Densities of states near the Fermi level across crystals of space group P3m1

For 17 crystals of space group P3m1, I ran r2SCAN calculations in Quantum ESPRESSO 7.5 and collected the densities of states near the Fermi level in the table below. Before these calculations, the structures had been relaxed with PBEsol. The mean atomic mass follows from the formula alone and was not computed. These results do not establish that all the crystals can be made, and some of them have only been described on paper.

```
crystal,mean atomic mass (u),DOS within 0.2 eV of the Fermi level (states/eV per atom)
TiWN,81.90,0.390
Nb4WCN4,62.35,0.207
MoSi4C5,26.83,0.142
ZnCuO2,40.23,0.636
TiTaCN,63.71,0.658
TiVCN,31.21,0.411
ZrHfNbN3,67.44,0.334
VFeC,39.60,0.614
ZnSiP2,38.85,0.172
ZrHfTiN3,59.93,0.327
Co7Rh3,72.13,0.840
HfMoC,95.48,0.495
Nb2WCN2,68.28,0.162
WMoN2,76.95,0.323
HfTiVN3,53.22,0.472
TiNbCN,41.70,0.638
TiNbV2N4,37.34,0.435
```

Of all entries, Co7Rh3 has the highest density of states near the Fermi level (0.840 states/eV per atom), while the density of states near the Fermi level of MoSi4C5 is lowest (0.142 states/eV per atom). In this table the mean atomic mass and the density of states near the Fermi level show no clear relation. Compare VFeC and ZnSiP2: almost equal in mean atomic mass (39.60 u vs. 38.85 u), yet the density of states near the Fermi level differs clearly (0.614 states/eV per atom vs. 0.172 states/eV per atom).